This memo covers 6 crystals that contain iodine. Their band gap and minimum optical phonon frequency come from rVV10 calculations run in VASP 6.6.1 and are given in the table that follows. Note for newcomers: the mean atomic mass column comes from the chemical formula, not from the calculations.

| crystal | band gap (eV) | mean atomic mass (u) | min. optical phonon at Γ (cm⁻¹) |
|---|---|---|---|
| BaIBr (half-Heusler) | 3.72 | 114.7 | 83.5 |
| CoI2 (CdI2 type) | 0.00 | 104.2 | 60.5 |
| BaI2 (R-3m) | 3.11 | 130.4 | 27.3 |
| PbI2 (R-3m) | 1.98 | 153.7 | 17.7 |
| Pb3I5Br (P3m1) | 1.95 | 148.4 | 13.9 |
| TlPbI3 (cubic perovskite) | 1.28 | 158.5 | -38.9 |

Sorting by minimum optical phonon frequency and by mean atomic mass gives broadly opposite orders, since crystals with a higher minimum optical phonon frequency tend to have a lower mean atomic mass. When BaIBr and CoI2 are compared, the tendency is reversed: BaIBr has the higher minimum optical phonon frequency, 83.5 cm⁻¹ against 60.5 cm⁻¹, yet its mean atomic mass is higher, 114.7 u against 104.2 u. For the 3 crystals that contain lead, the mean minimum optical phonon frequency comes to -2.4 cm⁻¹. For all others it comes to 57.1 cm⁻¹. Of the crystals listed, BaIBr has the highest minimum optical phonon frequency (83.5 cm⁻¹) and TlPbI3 has the lowest minimum optical phonon frequency (-38.9 cm⁻¹).

A reminder for anyone new to these tables: phonon frequencies printed as negative numbers are imaginary frequencies. Their presence tells us that the structure is not stable in this form.